## Maximum atomic spin moments across crystals of space group C2/m

This brief covers 9 crystals of space group C2/m. The maximum atomic spin moments in the table come from my WC calculations in SIESTA 5.4.2. Before these calculations, all structures were relaxed with PBEsol. The mean atomic mass is not a calculated result. It follows directly from the formula.

```json
[
  {"crystal": "Co3Se4", "max. spin moment of an atom (μB)": 0.06, "mean atomic mass (u)": 70},
  {"crystal": "Fe3Se4", "max. spin moment of an atom (μB)": 1.55, "mean atomic mass (u)": 69},
  {"crystal": "V2Mn2O7", "max. spin moment of an atom (μB)": 4.16, "mean atomic mass (u)": 29},
  {"crystal": "HfTi2RuO8", "max. spin moment of an atom (μB)": 1.30, "mean atomic mass (u)": 42},
  {"crystal": "NiCu", "max. spin moment of an atom (μB)": 0.25, "mean atomic mass (u)": 61},
  {"crystal": "HfTi2MoO8", "max. spin moment of an atom (μB)": 1.23, "mean atomic mass (u)": 42},
  {"crystal": "Fe3Ni2Pd", "max. spin moment of an atom (μB)": 2.80, "mean atomic mass (u)": 65},
  {"crystal": "CrAu4", "max. spin moment of an atom (μB)": 3.59, "mean atomic mass (u)": 168},
  {"crystal": "Li2CrCoO4", "max. spin moment of an atom (μB)": 2.47, "mean atomic mass (u)": 24}
]
```

For maximum atomic spin moment, the range runs from 0.06 μB for Co3Se4 up to 4.16 μB for V2Mn2O7. There is no evident trend connecting the maximum atomic spin moment with the mean atomic mass in these data.